The table below lists the ionisation energy and net spin moment per atom of 6 films with (001) faces, calculated with PBE in Quantum ESPRESSO.

| crystal | crystal structure | film | ionisation energy (eV) | net moment per atom (μB) |
|---|---|---|---|---|
| NiWO4(001) | P2/c | 7.4 Å | 7.3 | 0.3 |
| CrO2(001) | P4_2/mnm | 7.3 Å | 6.4 | 0.7 |
| KFeSe2(001) | C2/c | 5.2 Å | 4.6 | 0.7 |
| Zr3VO8(001) | Immm | 6.8 Å | 4.6 | 0.1 |
| KMnS2(001) | C2/c | 4.9 Å | 3.9 | 1.0 |
| Li2CrO3(001) | C2/c | 7.0 Å | 3.9 | 0.3 |

The net spin moment per atom ranges from 0.1 μB for Zr3VO8(001) to 1.0 μB for KMnS2(001). The ionisation energy does not appear to follow the net spin moment per atom in any consistent way across this set of crystals.